### Point defects in crystals that contain boron: calculated distance to the site's neighbours and maximum gap near the Fermi level

Using r2SCAN+D3(BJ) in the unnamed plane-wave code, we calculate the distance to the site's neighbours and maximum gap near the Fermi level for each of 10 point defects in crystals that contain boron. The table shows the values.

| crystal | crystal structure | defect | mean distance to neighbours (Å) | max. gap near the Fermi level (eV) |
|---|---|---|---|---|
| CuBS2 | I-42d | Zn-doped, cell of 40 atoms | 2.297 | 1.81 |
| Al3B2AsP4 | R3m | O-doped, cell of 40 atoms | 2.263 | 0.61 |
| SiB3 | Imma | Bi-doped, cell of 64 atoms | 2.200 | 1.36 |
| BP | wurtzite | Zn-doped, cell of 72 atoms | 2.170 | 0.89 |
| GaB5As6 | Cm | Ge-doped, cell of 36 atoms | 2.080 | 0.47 |
| InB2N3 | P3m1 | Sn-doped, cell of 48 atoms | 2.052 | 0.28 |
| BaGeB2O6 | R-3 | 25% Al | 1.765 | 3.99 |
| AgBC4N4 | P-43m | P-doped, cell of 40 atoms | 1.537 | 3.83 |
| BN | – | C-doped, sheet, cell of 32 atoms | 1.510 | 3.59 |
| AlB2PN2 | Cm | 8.33% O | 1.419 | 0.68 |

Sorting by maximum gap near the Fermi level leaves the distance to the site's neighbours without a clear pattern. We split the table into the 3 crystals that contain phosphorus and the others. The mean maximum gap near the Fermi level is 0.73 eV for the first group and 2.19 eV for the second. The maximum gap near the Fermi level is largest for BaGeB2O6 with 25% Al, at 3.99 eV, and smallest for Sn-doped InB2N3, at 0.28 eV.